The numbers in this table are calculated, not measured: basal-plane Drude plasma energy, volume per atom, density of states near the Fermi level and maximum zone-centre phonon frequency without LO shift for 6 crystals of three elements, from PBEsol runs in VASP 6.6.1.

```
crystal,structure,basal-plane Drude plasma energy (eV),volume per atom (Å³),DOS within 0.2 eV of the Fermi level (states/eV per atom),"max. phonon at Γ, no LO shift (cm⁻¹)"
MgGa3Pt,I4mm,7.0,17.534,0.33,240.9
CuAgSn2,P3m1,8.4,20.162,0.44,187.8
SrFe2P2,I4/mmm,3.4,15.853,0.47,434.1
Ti2NbRu3,P4/mmm,4.6,14.525,0.55,324.9
ZrVSi2,P4/mmm,3.4,16.740,0.76,448.9
Cu2AgRu,P3m1,6.8,13.351,0.81,245.8
```

There is a general tendency for a higher maximum zone-centre phonon frequency without LO shift to come with a lower basal-plane Drude plasma energy. ZrVSi2 comes out with the highest maximum zone-centre phonon frequency without LO shift, 448.9 cm⁻¹. The lowest maximum zone-centre phonon frequency without LO shift belongs to CuAgSn2, at 187.8 cm⁻¹.